Minimum direct gap and ionisation energy for a set of films that contain zinc

Here we give the minimum direct gap and ionisation energy of 18 films that contain zinc. The values come from HSE06@PBE calculations in GPAW. The atomic positions and cells had been relaxed with r2SCAN before these runs.

| crystal | crystal structure | film | minimum direct gap (eV) | ionisation energy (eV) |
|---|---|---|---|---|
| MgZnSeS(11-20) | R3m | 4.0 Å | 4.035 | 7.037 |
| ZnS(11-20) | wurtzite | 5.8 Å | 3.922 | 7.038 |
| MgZnO2(010) | Pmc2_1 | 5.6 Å | 3.804 | 6.741 |
| Zn2TeSe(11-20) | P3m1 | 4.2 Å | 3.597 | 6.399 |
| Zn3SeS2(11-20) | P3m1 | 5.8 Å | 3.377 | 6.666 |
| ZnGa2S4(101) | I-42m | 18.6 Å | 3.010 | 7.069 |
| ZnO(10-10) | wurtzite | 5.7 Å | 2.994 | 7.313 |
| ZnPbSeS(10-10) | P6_3mc | 6.8 Å | 2.876 | 5.912 |
| MgZn2Te3(100) | Imm2 | 8.7 Å | 2.869 | 5.895 |
| MgZnTe2(11-20) | R3m | 8.8 Å | 2.861 | 5.986 |
| CdZnS2(11-20) | R3m | 11.8 Å | 2.809 | 6.701 |
| ZnHgS2(11-20) | R3m | 5.9 Å | 2.534 | 6.554 |
| ZnTe(110) | zinc blende | 13.1 Å | 2.443 | 5.649 |
| ZnCdTe2(010) | Cm | 11.1 Å | 2.167 | 5.665 |
| Mg2Zn4Te3S3(010) | Cm | 18.5 Å | 2.167 | 5.765 |
| ZnIn2Se4(101) | I-42m | 10.2 Å | 1.924 | 6.404 |
| Zn5HgTe6(010) | Cm | 19.5 Å | 1.877 | 5.487 |
| ZnCdHgTe3(010) | Imm2 | 9.0 Å | 1.793 | 5.506 |

The table shows a trend. When the minimum direct gap is larger, the ionisation energy is mostly higher too. Among the departures from this tendency is MgZnO2(010). Its minimum direct gap of 3.804 eV exceeds the 2.994 eV of ZnO(10-10), whereas its ionisation energy (6.741 eV) is lower than the 7.313 eV found for ZnO(10-10). The ionisation energy averages 5.794 eV over the 8 crystals that contain tellurium. Over the other crystals it averages 6.744 eV.